**Computed mean nearest-neighbour distance, density and band gap for crystals that contain scandium**

For 8 crystals that contain scandium, the mean nearest-neighbour distance, density and band gap were calculated with PBE using GPAW. The results are tabulated below. The mean atomic masses were derived from the formulas alone.

| crystal | mean nearest-neighbour distance (Å) | density (g/cm³) | band gap (eV) | mean atomic mass (u) |
|---|---|---|---|---|
| ScInF6 (P-3m1) | 2.14 | 4.43 | 3.8 | 34 |
| Rb2ScAgBr6 (Fm-3m) | 2.93 | 3.95 | 2.7 | 80 |
| Cs3ScI6 (Fm-3m) | 3.32 | 3.60 | 2.5 | 121 |
| ScZn2Se3F (P-6m2) | 2.52 | 5.71 | 0.9 | 62 |
| SrScCu10 (P6/mmm) | 2.57 | 6.95 | 0.0 | 64 |
| ScPd5 (F-43m) | 2.76 | 9.53 | 0.0 | 96 |
| ScVGe2 (Pmn2_1) | 2.59 | 5.96 | 0.0 | 60 |
| ScFeTe3 (cubic perovskite) | 2.77 | 5.99 | 0.0 | 97 |

In general, the density was lower where the band gap was larger. Against this, ScInF6 had a larger band gap than Cs3ScI6 (3.8 eV and 2.5 eV), while its density was higher (4.43 g/cm³ and 3.60 g/cm³). Compared with measurement, PBE volumes are usually a little larger and PBE densities a little lower.